**Crystals that contain tungsten: calculated net spin moment per atom and volume per atom**

We calculated the net spin moment per atom and volume per atom of 14 crystals that contain tungsten with PBEsol, using VASP, and collect the results in the table below.

```
crystal	net moment per atom (μB)	volume per atom (Å³)
CrW3CN3 (Pm)	0.128	9.7
TiV2WO8 (Pm)	0.264	10.3
Fe7Ni2W (Amm2)	1.497	11.3
HfTiW2O8 (P2/m)	0.035	11.3
Hf2TiWO8 (Cmm2)	0.166	11.6
Al2FeCo4W (R-3m)	0.933	11.8
Sr2NiWO6 (I4/m)	0.200	12.0
HfTi2WO8 (P2)	0.123	12.3
Co3IrW2 (R-3m)	0.363	12.5
TiAl3Co3W (P-4m2)	0.261	12.9
CoNiW2 (P4/mmm)	0.083	13.0
ZrHfWMoO8 (P2)	0.281	13.3
MnW (Cmmm)	0.620	13.4
FeW3 (R-3m)	0.548	14.7
```

With a net spin moment per atom of 1.497 μB, Fe7Ni2W stands at the upper end of the range, while HfTiW2O8, at 0.035 μB, marks the lower end. We find no evident connection between the volume per atom and the net spin moment per atom for this set of crystals.